Results on volume per atom and band gap for crystals of space group Pbca

This report covers 9 crystals of space group Pbca. Their volume per atom and band gap were obtained from PBEsol calculations carried out in the unnamed code and are given in the following table.

| crystal | volume per atom (Å³) | band gap (eV) |
|---|---|---|
| SiO2 | 8.11 | 5.7 |
| GeO2 | 9.79 | 2.0 |
| NbO2 | 10.60 | 0.0 |
| TiO2 | 10.64 | 2.3 |
| SnO2 | 12.73 | 1.2 |
| NbBi2O6 | 13.47 | 0.0 |
| NbSb2O6 | 13.62 | 0.0 |
| PdS2 | 18.82 | 0.0 |
| AuSn2 | 24.00 | 0.0 |

Among all entries, the volume per atom is largest for AuSn2, with 24.00 Å³, and smallest for SiO2, with 8.11 Å³. On the whole, band gap and volume per atom move in opposite directions across the table, although individual crystals depart from this. This does not hold for SnO2 and NbO2. The band gap is 1.2 eV for SnO2 and 0.0 eV for NbO2, while the volume per atom is 12.73 Å³ and 10.60 Å³, so the volume per atom of SnO2 is larger. For the series SiO2 8.11 Å³, GeO2 9.79 Å³, SnO2 12.73 Å³, which changes one element down a group, the volume per atom grows at each step without interruption.